The following table gives elastic constant C12, density and elastic constant C33 for 7 crystals of space group P-3m1 that contain sulfur. Each value is a calculated one. The method is SevenNet-0, and the program is SevenNet 0.13.0.

```
crystal,C12 (GPa),density (g/cm³),C33 (GPa)
Pb3Se2S,26.2,7.7,58.94
Ce2ZrS6,66.6,4.6,89.87
Mg3SO2,84.6,3.1,185.77
Ca6SeSO4,55.0,3.3,130.68
Sr2ZrHfS6,31.9,4.2,101.60
Sr2ZrGeS6,33.6,3.6,86.59
Sr2ZrTiS6,35.3,3.5,80.60
```

There is an inverse trend between the density and the elastic constant C33. Crystals with a higher density mostly show a lower elastic constant C33. An exception is Ce2ZrS6. Its density of 4.6 g/cm³ is higher than the 3.5 g/cm³ of Sr2ZrTiS6. Its elastic constant C33 of 89.87 GPa is higher than the 80.60 GPa of Sr2ZrTiS6. The density ranges from 3.1 g/cm³ for Mg3SO2 to 7.7 g/cm³ for Pb3Se2S.